**Density of states near the Fermi level and formation energy calculated for crystals that contain titanium**

Below are the calculated density of states near the Fermi level and formation energy of 15 crystals that contain titanium. All values come from revPBE calculations in SIESTA 5.4.2.

```json
[
  {"crystal": "TiCo4Mo", "structure": "F-43m", "DOS within 0.2 eV of the Fermi level (states/eV per atom)": 1.847, "formation energy (eV/atom)": -0.0686},
  {"crystal": "Ti4HCl", "structure": "P2/m", "DOS within 0.2 eV of the Fermi level (states/eV per atom)": 0.964, "formation energy (eV/atom)": -0.2420},
  {"crystal": "TiPdSi", "structure": "F222", "DOS within 0.2 eV of the Fermi level (states/eV per atom)": 0.851, "formation energy (eV/atom)": -0.4171},
  {"crystal": "TiZn2Ni2Au", "structure": "P4mm", "DOS within 0.2 eV of the Fermi level (states/eV per atom)": 0.765, "formation energy (eV/atom)": -0.3123},
  {"crystal": "TiAlCoPt", "structure": "Pmmm", "DOS within 0.2 eV of the Fermi level (states/eV per atom)": 0.661, "formation energy (eV/atom)": -0.6709},
  {"crystal": "ZrTi2CoSi4", "structure": "Pm", "DOS within 0.2 eV of the Fermi level (states/eV per atom)": 0.647, "formation energy (eV/atom)": -0.5517},
  {"crystal": "Ti2ZnPt", "structure": "P4mm", "DOS within 0.2 eV of the Fermi level (states/eV per atom)": 0.624, "formation energy (eV/atom)": -0.5850},
  {"crystal": "Ti3AlC", "structure": "Pm-3m", "DOS within 0.2 eV of the Fermi level (states/eV per atom)": 0.620, "formation energy (eV/atom)": -0.6400},
  {"crystal": "TiAlCoIr", "structure": "Pmmm", "DOS within 0.2 eV of the Fermi level (states/eV per atom)": 0.582, "formation energy (eV/atom)": -0.7006},
  {"crystal": "TiVSi4", "structure": "Amm2", "DOS within 0.2 eV of the Fermi level (states/eV per atom)": 0.541, "formation energy (eV/atom)": -0.3931},
  {"crystal": "TiTaNb2N4", "structure": "R3m", "DOS within 0.2 eV of the Fermi level (states/eV per atom)": 0.458, "formation energy (eV/atom)": -1.2284},
  {"crystal": "Ti3NbN4", "structure": "P4/mmm", "DOS within 0.2 eV of the Fermi level (states/eV per atom)": 0.437, "formation energy (eV/atom)": -1.6372},
  {"crystal": "Ti2NiS4", "structure": "C2/m", "DOS within 0.2 eV of the Fermi level (states/eV per atom)": 0.376, "formation energy (eV/atom)": -1.1156},
  {"crystal": "TiNbGe4", "structure": "F222", "DOS within 0.2 eV of the Fermi level (states/eV per atom)": 0.375, "formation energy (eV/atom)": -0.3234},
  {"crystal": "Ba2TiNbO6", "structure": "P4/mmm", "DOS within 0.2 eV of the Fermi level (states/eV per atom)": 0.218, "formation energy (eV/atom)": -2.9669}
]
```

Among these crystals, the density of states near the Fermi level is highest for TiCo4Mo, at 1.847 states/eV per atom, and lowest for Ba2TiNbO6, at 0.218 states/eV per atom. Crystals with a higher density of states near the Fermi level mostly have a higher formation energy as well. TiAlCoPt and TiNbGe4 run against this tendency. The density of states near the Fermi level is 0.661 states/eV per atom for TiAlCoPt and 0.375 states/eV per atom for TiNbGe4, but the formation energy of TiAlCoPt, −0.6709 eV/atom, is lower than that of TiNbGe4, −0.3234 eV/atom. Of the crystals in the table, 4 contain niobium. Their mean density of states near the Fermi level is 0.372 states/eV per atom, while the others average 0.771 states/eV per atom.